Values of degree of spin polarisation near the Fermi level, maximum atomic spin moment and density of states near the Fermi level for 10 crystals that contain palladium are given below. They were calculated with GPAW at the WC level. Relaxation of the structures was done earlier with PBEsol, not with the method used here. Mean atomic mass comes from the chemical formula, not from the calculations.

| crystal | structure | degree of spin polarisation (%) | max. spin moment of an atom (μB) | DOS within 0.2 eV of the Fermi level (states/eV per atom) | mean atomic mass (u) |
|---|---|---|---|---|---|
| Al4CoNiPd2 | I4mm | 8 | 0.38 | 0.5 | 54.80 |
| VNiPd | P4/nmm | 27 | 0.70 | 1.0 | 72.02 |
| Ni3Pd | Cu3Au type | 76 | 0.73 | 1.6 | 70.62 |
| Ni5Pd2Pt | Cmmm | 71 | 0.77 | 1.6 | 87.67 |
| Fe2Co5Pd3 | P3m1 | 58 | 2.47 | 1.2 | 72.56 |
| FeCo3Ni3Pd | P-4m2 | 67 | 2.57 | 1.1 | 64.39 |
| Fe2CoPd | Pmmm | 67 | 2.70 | 1.0 | 69.26 |
| Fe2PdPt | Pmmm | 44 | 2.83 | 0.6 | 103.30 |
| FePd2Pt | Heusler | 19 | 3.14 | 0.8 | 115.94 |
| MnFePd3Pt3 | P2/m | 1 | 3.64 | 0.8 | 126.91 |

MnFePd3Pt3 has the largest maximum atomic spin moment in the table, at 3.64 μB. Al4CoNiPd2 has the smallest, at 0.38 μB. Crystals with a higher mean atomic mass mostly have a larger maximum atomic spin moment as well. Compare VNiPd with FeCo3Ni3Pd. The mean atomic mass is 72.02 u for VNiPd and 64.39 u for FeCo3Ni3Pd. The maximum atomic spin moment is 0.70 μB for VNiPd and 2.57 μB for FeCo3Ni3Pd, so VNiPd has the smaller maximum atomic spin moment despite its higher mean atomic mass.